**Outward shift of the neighbours, defect formation energy and density of states near the Fermi level of point defects in crystals that contain niobium**

Each row gives one of 16 point defects in crystals that contain niobium. The columns hold the outward shift of the neighbours, defect formation energy and density of states near the Fermi level, as calculated with PBEsol in Quantum ESPRESSO.

```
crystal     crystal structure                                                                        defect  mean outward shift of neighbours (Å)  defect formation energy (eV)  DOS within 0.4 eV of the Fermi level (states/eV per atom)
NbSi2                  P6_222                                                  Nb vacancy, cell of 26 atoms                                 -0.06                           4.1                                                       0.32
NbAlRu2               Heusler                                           Nb-on-Ru antisite, cell of 32 atoms                                  0.04                           2.2                                                       0.35
NbPS                     Immm                                                   P vacancy, cell of 29 atoms                                 -0.01                           1.7                                                       0.51
TaNb2N3                 P-6m2                                                  Nb vacancy, cell of 23 atoms                                  0.09                           4.1                                                       0.30
TiNbCN                 P4/mmm                                                  Nb vacancy, cell of 31 atoms                                  0.00                           4.9                                                       0.37
TiTaNb2Si4               Pmm2                                           Si-on-Ti antisite, cell of 32 atoms                                 -0.01                           1.9                                                       0.49
Nb5Se4                   I4/m                                    Nb vacancy (7-fold site), cell of 26 atoms                                 -0.07                          -1.0                                                       0.46
NbMo                     Cmmm  Nb-on-Mo antisite, −1.5% biaxial strain in the (100) plane, cell of 32 atoms                                  0.02                           0.0                                                       0.68
Nb3AlC2              P6_3/mmc                                    Nb vacancy (3-fold site), cell of 47 atoms                                 -0.01                           4.1                                                       0.30
ZrTaNb2N4               P-6m2                                                  Zr vacancy, cell of 31 atoms                                  0.03                           2.4                                                       0.27
Nb2CS                P6_3/mmc                                                  Nb vacancy, cell of 31 atoms                                 -0.04                           2.0                                                       0.38
Nb3In                   Pm-3n                                           In-on-Nb antisite, cell of 32 atoms                                  0.05                          -0.1                                                       1.05
ZrTiNbN3                 Imm2                                                  Ti vacancy, cell of 29 atoms                                  0.10                           2.9                                                       0.38
TiNb7N8                  Pmm2                                     N vacancy (site 1 of 4), cell of 31 atoms                                  0.01                           3.2                                                       0.31
NbVC                     P3m1                                                   V vacancy, cell of 26 atoms                                  0.06                           4.6                                                       0.67
YNbMo4                  F-43m                                            Y-on-Nb antisite, cell of 24 atoms                                  0.03                           0.3                                                       0.72
```

The outward shift of the neighbours is largest for the Ti vacancy in ZrTiNbN3, with 0.10 Å. It is smallest for the Nb vacancy in Nb5Se4, with -0.07 Å. In this set, the defect formation energy does not follow the outward shift of the neighbours in any clear way. Split the table into the 5 crystals that contain nitrogen and the rest. The mean outward shift of the neighbours is 0.05 Å for the first group and 0.00 Å for the second.

Only neutral defects are considered. Their energies assume exchange of atoms with the pure elements.